### Band gap, effective hole mass and effective electron mass of crystals that contain tin

For this table we took 7 crystals that contain tin and ran GLLB-SC calculations in GPAW to get their band gap, effective hole mass and effective electron mass. All the crystal structures had been relaxed beforehand with r2SCAN, and those were the structures the calculations used. We did not compute the mean atomic mass. We just read it off the chemical formula.

| crystal | mean atomic mass (u) | band gap (eV) | hole mass (mₑ) | electron mass (mₑ) |
|---|---|---|---|---|
| SnC (P6_3mc) | 65 | 1.24 | 0.2 | 0.1 |
| Ag3SnP7 (P2_1/m) | 60 | 0.98 | 0.6 | 0.3 |
| SnS2 (I-42d) | 61 | 3.58 | 0.8 | 0.4 |
| SnO2 (P4_2/nmc) | 50 | 2.92 | 1.4 | 0.2 |
| Si3SnO8 (C2/m) | 28 | 6.09 | 1.5 | 0.4 |
| Si3SnO8 (Cmmm) | 28 | 6.16 | 1.6 | 0.4 |
| SnO2 (rutile) | 50 | 3.10 | 1.7 | 0.2 |

As a tendency rather than a strict rule, the crystals with the larger effective electron masses also had the larger band gaps. Take Ag3SnP7 and SnO2 (P4_2/nmc). Ag3SnP7 had a larger effective electron mass (0.3 mₑ vs. 0.2 mₑ) but a smaller band gap (0.98 eV vs. 2.92 eV), which went against the trend. Averaged over the 4 crystals that contain oxygen, the band gap came to 4.57 eV, and over the rest to 1.93 eV. For band gap, the range ran from 0.98 eV for Ag3SnP7 up to 6.16 eV for Si3SnO8 (Cmmm).